### Table of band gaps for crystals that contain caesium

The table covers 6 crystals that contain caesium. Their band gaps were not measured but calculated, using PBE+SOC as implemented in SIESTA 5.4.2. All crystal structures came from an earlier relaxation with PBE. The column of mean atomic mass was derived from the chemical formula alone and was not calculated.

<table>
<tr><th>crystal</th><th>structure</th><th>band gap (eV)</th><th>mean atomic mass (u)</th></tr>
<tr><td>Cs4VInP4</td><td>I222</td><td>0.166</td><td>82</td></tr>
<tr><td>Cs2InBiCl6</td><td>Fm-3m</td><td>0.404</td><td>80</td></tr>
<tr><td>Cs2InBiBrCl5</td><td>I4mm</td><td>0.543</td><td>85</td></tr>
<tr><td>CsLiSO</td><td>P3m1</td><td>0.863</td><td>47</td></tr>
<tr><td>CsTlSnF6</td><td>P3m1</td><td>4.791</td><td>63</td></tr>
<tr><td>Cs2SnF6</td><td>P-3m1</td><td>5.211</td><td>55</td></tr>
</table>

In most pairs of crystals, the one with the higher mean atomic mass had the smaller band gap. An example that did not follow was Cs2InBiBrCl5 against Cs4VInP4. The mean atomic mass was 85 u for Cs2InBiBrCl5 and 82 u for Cs4VInP4, yet the band gap of Cs2InBiBrCl5 (0.543 eV) was larger than that of Cs4VInP4 (0.166 eV). The mean band gap was 0.371 eV for the 3 crystals that contain indium and 3.622 eV for the rest. The largest band gap in the table belonged to Cs2SnF6 (5.211 eV), the smallest to Cs4VInP4 (0.166 eV).